## Table of minimum direct gap and maximum zone-centre phonon frequency without LO shift, crystals that contain silver

Calculated values (optB88-vdW, SIESTA) of the minimum direct gap and maximum zone-centre phonon frequency without LO shift are tabulated for 7 crystals that contain silver.

| crystal | structure | minimum direct gap (eV) | max. phonon at Γ, no LO shift (cm⁻¹) |
|---|---|---|---|
| Ag3AuCl4 | P-43m | 0.86 | 204.83 |
| CuAg3Cl4 | P-43m | 0.72 | 225.11 |
| LiAg3Cl4 | P-43m | 2.09 | 361.84 |
| AgBiCl4 | C2/m | 1.32 | 241.47 |
| AlAg2BS4 | I-4 | 2.23 | 597.78 |
| InAgS2 | I-42d | 0.29 | 302.97 |
| Li5AgSO2 | P4/mmm | 2.58 | 584.54 |

A tendency is seen for the minimum direct gap to be larger in crystals whose maximum zone-centre phonon frequency without LO shift is higher. Against the tendency, the minimum direct gap of InAgS2 is smaller than that of Ag3AuCl4 (0.29 eV against 0.86 eV), although InAgS2 has the higher maximum zone-centre phonon frequency without LO shift (302.97 cm⁻¹ against 204.83 cm⁻¹). Minimum direct gap: maximum for Li5AgSO2 (2.58 eV), minimum for InAgS2 (0.29 eV).